## Films with (010) faces that contain boron, with computed net spin moment per atom and density of states near the Fermi level

The table below lists the net spin moment per atom and density of states near the Fermi level of 10 films with (010) faces that contain boron, as calculated with r2SCAN in the unnamed code. The calculations were performed on structures previously relaxed with PBEsol.

| crystal | crystal structure | film | net moment per atom (μB) | DOS within 0.2 eV of the Fermi level (states/eV per atom) |
|---|---|---|---|---|
| MnFe2Ni3B3(010) | – | 8 Å, Mn at the surface | 1.02 | 0.4 |
| Fe3Ni5Pd2B10(010) | – | 7 Å, Pd at the surface | 0.21 | 0.3 |
| Co3B(010) | Pnma | 9.8 Å | 1.11 | 0.7 |
| FeNiB(010) | Ima2 | 5.0 Å | 0.93 | 0.6 |
| Fe2Ni3PdB3(010) | – | 8 Å, Pd at the surface | 0.59 | 0.5 |
| Fe3Co2Ni5B10(010) | – | 7 Å, Co at the surface | 0.33 | 0.4 |
| FeNiB2(010) | – | 7 Å, Fe at the surface | 0.43 | 0.4 |
| CoNiB(010) | Ima2 | 4.9 Å | 0.46 | 0.7 |
| Mn2Fe3Ni5B10(010) | – | 7 Å, Mn at the surface | 0.58 | 0.4 |
| FeNi3B4(010) | Amm2 | 7.1 Å | 0.23 | 0.3 |

The largest net spin moment per atom in the table is found for Co3B(010), at 1.11 μB, and the smallest net spin moment per atom for Fe3Ni5Pd2B10(010), at 0.21 μB. The density of states near the Fermi level and the net spin moment per atom are seen to rise together in most cases, so that crystals with a higher density of states near the Fermi level tend to show a larger net spin moment per atom. An exception to this is found in CoNiB(010) and MnFe2Ni3B3(010). The density of states near the Fermi level of CoNiB(010) is higher (0.7 states/eV per atom against 0.4 states/eV per atom), yet its net spin moment per atom is smaller, at 0.46 μB compared with 1.02 μB.